## Band gap and ionisation energy for a set of films that contain arsenic

For this exercise we took 8 films that contain arsenic and calculated their band gap and ionisation energy with PBEsol, using VASP. The results are in the table.

| crystal | crystal structure | film | band gap (eV) | ionisation energy (eV) |
|---|---|---|---|---|
| Al2Ga3As2P3(100) | Imm2 | 3.9 Å | 1.8 | 5.52 |
| Ga2InAs2P(100) | Imm2 | 4.1 Å | 1.6 | 5.29 |
| In5As2P3(100) | I-4m2 | 4.2 Å | 1.6 | 5.22 |
| GaIn2Sb2As(11-20) | P3m1 | 4.4 Å | 1.1 | 4.91 |
| GaAs(10-10) | wurtzite | 6.9 Å | 1.0 | 4.98 |
| In6SbAs2P3(10-10) | P31m | 6.4 Å | 0.8 | 5.20 |
| In20As3P15N2(11-20) | – | 10 Å, N at the surface | 0.8 | 5.07 |
| Sr4As2O(100) | I4/mmm | 4.8 Å | 0.8 | 2.74 |

A close look at Ga2InAs2P(100) and In6SbAs2P3(10-10) was useful. Their ionisation energy was almost equal, 5.29 eV and 5.20 eV, yet the band gap was 1.6 eV for Ga2InAs2P(100) and 0.8 eV for In6SbAs2P3(10-10). The ionisation energy and the band gap tended to move together. Crystals whose ionisation energy was higher mostly had a band gap that was larger. The trend did not hold for every pair. In6SbAs2P3(10-10) had the higher ionisation energy (5.20 eV against 4.91 eV), yet its band gap (0.8 eV) was smaller than that of GaIn2Sb2As(11-20) (1.1 eV). Averaged over the 4 crystals that contain gallium, the band gap was 1.4 eV. Averaged over the others, it was 1.0 eV.